Mean nearest-neighbour distance and Young's modulus of crystals of space group Pmmm

The mean nearest-neighbour distance and Young's modulus shown here for 10 crystals of space group Pmmm were obtained by calculation, with MACE-MPA-0+D3(BJ) as the method and MACE as the program. Unlike the other columns, the mean atomic mass needs no calculation beyond the chemical formula.

| crystal | mean nearest-neighbour distance (Å) | Young's modulus (GPa) | mean atomic mass (u) |
|---|---|---|---|
| CsRbO2 | 2.212 | 17.6 | 62.59 |
| Cs2Sn2I3Br3 | 3.203 | 24.0 | 112.37 |
| TaSbO5 | 1.950 | 184.7 | 54.67 |
| BaSrZrTiO6 | 2.174 | 225.6 | 46.00 |
| BaSrHfTiO6 | 2.169 | 256.1 | 54.73 |
| SiGeSn2O8 | 1.890 | 298.2 | 38.84 |
| Sc2AlInN4 | 2.157 | 338.6 | 35.97 |
| Si2GeSnO8 | 1.845 | 344.4 | 31.29 |
| ScAl2InN4 | 2.155 | 357.1 | 33.72 |
| TiSiO4 | 1.835 | 366.4 | 23.32 |

The Young's modulus and the mean atomic mass tend to run against each other. Where the Young's modulus is higher, the mean atomic mass is mostly lower. One exception is Cs2Sn2I3Br3 compared with CsRbO2. Although the Young's modulus of Cs2Sn2I3Br3 is higher, at 24.0 GPa against 17.6 GPa, its mean atomic mass of 112.37 u is higher than the 62.59 u of CsRbO2. Grouping by whether they contain silicon, we find a mean Young's modulus of 336.3 GPa for the 3 that do and 200.5 GPa for those that do not.

Whether all of these crystals can be made is not something such calculations reveal. Some of them exist only on paper.